The density, mean nearest-neighbour distance, formation energy and lattice parameter c of 11 crystals of space group Pbam were computed with PET-OMat-S in UPET. The table collects the results.

| crystal | density (g/cm³) | mean nearest-neighbour distance (Å) | formation energy (eV/atom) | c (Å) |
|---|---|---|---|---|
| Na2MnCl4 | 2.48 | 2.62 | -1.6690 | 3.87 |
| Na2NiCl4 | 2.70 | 2.52 | -1.4301 | 3.73 |
| Nb2Pd3S8 | 4.51 | 2.37 | -0.7042 | 3.49 |
| Mg3Pd5 | 7.93 | 2.68 | -0.6406 | 4.27 |
| Nb2Pd3Se8 | 5.94 | 2.49 | -0.6324 | 3.63 |
| Ga3Pd5 | 10.22 | 2.57 | -0.6246 | 4.06 |
| In3Pd5 | 10.56 | 2.77 | -0.5279 | 4.27 |
| Ru5Si3 | 9.31 | 2.44 | -0.4423 | 4.05 |
| Nb2Pd3Te8 | 6.81 | 2.66 | -0.4357 | 3.81 |
| V2Se5 | 4.94 | 2.39 | -0.2869 | 5.04 |
| Pd5Pb3 | 12.27 | 2.79 | -0.2103 | 4.67 |

At -0.2103 eV/atom, the formation energy of Pd5Pb3 is the highest in the set. The formation energy of Na2MnCl4 is the lowest, at -1.6690 eV/atom. The formation energy and the density tend to rise together. The tendency does not hold for V2Se5 and Ga3Pd5. Although the formation energy of V2Se5 is higher (-0.2869 eV/atom against -0.6246 eV/atom), its density is lower (4.94 g/cm³ against 10.22 g/cm³). Down the group, the formation energy rises at each step: Nb2Pd3S8 -0.7042 eV/atom, Nb2Pd3Se8 -0.6324 eV/atom, Nb2Pd3Te8 -0.4357 eV/atom. The 7 crystals that contain palladium have a mean formation energy of -0.5394 eV/atom. The others have a mean of -0.9571 eV/atom. Nb2Pd3Se8 and Ga3Pd5 are close in formation energy (-0.6324 eV/atom, -0.6246 eV/atom) but not in density (5.94 g/cm³, 10.22 g/cm³).